What this table holds is the elastic constant C44 and Young's modulus of 18 crystals that contain arsenic. None of it is measured: every value comes from PBEsol calculations run in Quantum ESPRESSO.

```
crystal                C44 (GPa)  Young's modulus (GPa)
Sr3AsBr3 (Pm-3m)              13                   50.2
YAsO3 (R3m)                   19                   58.5
AlInAsP (P3m1)                28                   88.3
KAsS2 (R-3m)                  32                   78.5
Ga4SbAs2P (R3m)               35                   94.4
ZrAs (rock salt)              37                  172.5
Al2AsP (R3m)                  38                  108.6
Al4Sb3As (I-42m)              40                   79.6
Al2SbAs (P-4m2)               43                   85.1
GaInAs2 (I-42d)               43                   84.5
Al3GaSb2As2 (P-4m2)           43                   86.7
Ga2BSbAs2 (I-4m2)             50                  107.7
AlGa2As3 (I-4m2)              53                  104.8
Al4AsP3 (P-43m)               58                  112.9
ScPdAs (half-Heusler)         61                  117.0
B3SbAs2 (P3m1)                99                  253.2
B2SbAs (P-4m2)               121                  239.9
B4AsPN2 (P-42m)              224                  449.8
```

If you run down the column, B4AsPN2 has the highest Young's modulus at 449.8 GPa, and Sr3AsBr3 has the lowest at 50.2 GPa. Looking across the table, a higher Young's modulus tends to come with a higher elastic constant C44. The tendency does not hold for every pair. ZrAs has the higher Young's modulus (172.5 GPa against 104.8 GPa for AlGa2As3), yet its elastic constant C44 of 37 GPa is lower than that of AlGa2As3, at 53 GPa. Comparing AlInAsP with Al4Sb3As gives another case that breaks the pattern, since AlInAsP has the higher Young's modulus, 88.3 GPa compared with 79.6 GPa, and yet its elastic constant C44 of 28 GPa is lower than the 40 GPa of Al4Sb3As.